**The volume per atom, minimum direct gap and density of crystals of two elements**

The table below lists the volume per atom, minimum direct gap and density of 8 crystals of two elements, all calculated with PBE+D3 in CP2K 2026.2.

| crystal | volume per atom (Å³) | minimum direct gap (eV) | density (g/cm³) |
|---|---|---|---|
| Bi2Se3 (Pnma) | 29.019 | 0.913 | 7.49 |
| LuF3 (P-3m1) | 14.182 | 7.011 | 6.79 |
| BiS2 (C2/m) | 24.559 | 1.226 | 6.16 |
| ZnO (P6_3mc) | 12.302 | 0.632 | 5.49 |
| SrO (rock salt) | 17.247 | 3.372 | 4.99 |
| LaAs (zinc blende) | 39.119 | 1.378 | 4.54 |
| Sb2S3 (C2/m) | 25.312 | 0.756 | 4.46 |
| Al2S3 (C2/m) | 18.737 | 1.613 | 2.66 |

The minimum direct gap ranges from 0.632 eV for ZnO to 7.011 eV for LuF3. Within this set, the minimum direct gap of a crystal gives little indication of its volume per atom.